The effective hole mass and mean nearest-neighbour distance of 11 crystals of space group Cm were calculated with GPAW at the r2SCAN level and are collected in the table.

| crystal | hole mass (mₑ) | mean nearest-neighbour distance (Å) |
|---|---|---|
| Hf2Si2SO7 | 1.527 | 1.749 |
| Tl3AsSe2S | 0.423 | 2.645 |
| Bi2Sb2Te4SeS | 0.422 | 2.857 |
| Mg2ZnCdSe4 | 0.392 | 2.521 |
| MnCdTe2 | 0.353 | 2.754 |
| Cd2SeS | 0.347 | 2.573 |
| Be5HgTe6 | 0.302 | 2.473 |
| Cd4TeSe2S | 0.276 | 2.623 |
| Ge5Te4S | 0.254 | 2.700 |
| CsGeBrCl2 | 0.202 | 2.705 |
| Al2Ga2SbAs2P | 0.197 | 2.443 |

The values give no clear sign that mean nearest-neighbour distance and effective hole mass are connected in this set. The largest mean nearest-neighbour distance belongs to Bi2Sb2Te4SeS (2.857 Å), the smallest mean nearest-neighbour distance to Hf2Si2SO7 (1.749 Å).